Here are 12 crystals of space group R32 that contain tin. For each I give the volume per atom and formation energy as I calculated them at the PBEsol level with VASP.

```
crystal    volume per atom (Å³)  formation energy (eV/atom)
In5Sn                    25.889                      0.0073
Al2SnPbO6                10.631                     -2.1021
CdSnO3                   12.965                     -1.4808
SnSb5                    26.510                      0.1620
Ta3Nb3Sn2                18.190                     -0.1519
MnSnO3                   11.925                     -1.5509
SnPbO3                   14.861                     -1.4028
BaSc2SnO6                13.272                     -2.7675
Au5Sn                    17.850                     -0.0643
Ag5Sn                    17.571                     -0.0373
Cu5Sn                    12.991                      0.0086
CoSnO3                   11.192                     -1.2466
```

There is a loose tendency for crystals with a higher formation energy to have a larger volume per atom too. Compare Cu5Sn with Ta3Nb3Sn2. The formation energy of Cu5Sn is 0.0086 eV/atom, that of Ta3Nb3Sn2 -0.1519 eV/atom, but the volume per atom of Cu5Sn, 12.991 Å³, is smaller than that of Ta3Nb3Sn2, 18.190 Å³. I get the highest formation energy for SnSb5 (0.1620 eV/atom) and the lowest formation energy for BaSc2SnO6 (-2.7675 eV/atom).